# Elastic constant C12 and Poisson's ratio for a set of crystals that contain ruthenium

Here are calculated values for 9 crystals that contain ruthenium, covering elastic constant C12 and Poisson's ratio, obtained with MACE-MPA-0 using MACE.

| crystal | structure | C12 (GPa) | Poisson's ratio |
|---|---|---|---|
| Ru7Si4 | P-6m2 | 279.7 | 0.406 |
| PtRu7 | P-6m2 | 203.2 | 0.266 |
| TaAlRu2 | P4/mmm | 174.1 | 0.289 |
| CoNiPtRu | P4mm | 119.6 | 0.289 |
| ZrRu | CsCl type | 118.9 | 0.329 |
| NiPtRu2 | P4mm | 107.6 | 0.267 |
| CaRu2O6 | P-31m | 83.5 | 0.308 |
| Hf2VRu | P4/mmm | 83.4 | 0.306 |
| AlCoRu | I4mm | 80.3 | 0.279 |

The Poisson's ratio spans from 0.266 for PtRu7 up to 0.406 for Ru7Si4. There is no obvious connection between the elastic constant C12 and the Poisson's ratio across these crystals. For the 3 crystals that contain platinum, the mean Poisson's ratio is 0.274. The rest of the table averages 0.320.